**Mean nearest-neighbour distance, elastic constant C11, elastic constant C12 and elastic constant C13 of crystals that contain selenium**

Listed here are 8 crystals that contain selenium with their mean nearest-neighbour distance, elastic constant C11, elastic constant C12 and elastic constant C13. The values come from calculations with Stillinger-Weber, run in LAMMPS.

```
crystal     structure  mean nearest-neighbour distance (Å)  C11 (GPa)  C12 (GPa)  C13 (GPa)
Cd3HgTe3Se        R3m                               2.7324         74         32         29
CdSe         wurtzite                               2.6196         97         34         30
Cd4Te3Se        P-4m2                               2.7446         76         25         34
Hg2SeS           P3m1                               2.5607         90         47         42
Zn4CdSe4S         R3m                               2.4417        109         46         44
Zn2CdTe2Se      I-4m2                               2.5975         82         36         46
Zn4Hg4SeS7       P3m1                               2.4212        122         62         58
Zn8TeSe3S4       P3m1                               2.4023        149         74         61
```

In most cases, a crystal whose mean nearest-neighbour distance is larger has a lower elastic constant C12. Compared with Zn4CdSe4S, Hg2SeS has a larger mean nearest-neighbour distance, 2.5607 Å against 2.4417 Å. Even so, its elastic constant C12 of 47 GPa is higher than that of Zn4CdSe4S, 46 GPa. Cd4Te3Se shows the largest mean nearest-neighbour distance in the table (2.7446 Å), while Zn8TeSe3S4 shows the smallest (2.4023 Å).